The table lists the band gap and effective hole mass of 8 crystals that contain aluminium. All values were calculated with WC in GPAW. Structure relaxation was done separately, with PBEsol.

| crystal | structure | band gap (eV) | hole mass (mₑ) |
|---|---|---|---|
| TaAlO4 | I-4m2 | 2.281 | 2.538 |
| AlGaBP3 | P3m1 | 0.843 | 0.273 |
| AlN | wurtzite | 4.129 | 0.681 |
| Ga3AlN4 | P3m1 | 2.392 | 0.538 |
| Al3GaB2As6 | P31m | 0.540 | 0.226 |
| AlGaInP3 | Imm2 | 1.460 | 0.231 |
| Al2BSbP2 | P3m1 | 0.728 | 0.273 |
| Al2B2PN3 | Pm | 1.164 | 0.388 |

The largest band gap in the table is that of AlN. The smallest is that of Al3GaB2As6. The band gap and the effective hole mass tend to go together. A larger band gap mostly comes with a larger effective hole mass. AlGaInP3 and AlGaBP3 do not fit the tendency. AlGaInP3 has a larger band gap (1.460 eV, against 0.843 eV for AlGaBP3). Its effective hole mass is smaller all the same (0.231 mₑ, against 0.273 mₑ). The 4 crystals that contain boron have a mean band gap of 0.819 eV. The others have a mean of 2.566 eV.